### Tabulated surface energy and electron affinity of films that contain oxygen

Calculations with r2SCAN, carried out in VASP, provide the surface energy and electron affinity of the 9 films that contain oxygen listed below.

```
crystal,crystal structure,film,surface energy (J/m²),electron affinity (eV)
Mg4ZnO5(100),C2/m,17.2 Å,3.35,3.83
Al2O3(11-20),R3m,7.5 Å,1.76,2.98
MgO(110),zinc blende,11.4 Å,1.54,2.21
In2O3(010),Pbcn,5.5 Å,1.51,5.42
AuO(001),C2/c,5.1 Å,1.12,6.04
SnO2(001),Fd-3m,9.0 Å,1.05,4.91
LaCuO2(11-20),R-3m,5.7 Å,0.88,1.38
V2Mn2O7(010),C2/m,4.3 Å,0.84,3.96
CdO(001),rock salt,14.1 Å,0.76,4.82
```

Comparing electron affinity with surface energy across the table does not reveal a consistent trend. The largest electron affinity in the table belongs to AuO(001) (6.04 eV). The smallest belongs to LaCuO2(11-20) (1.38 eV).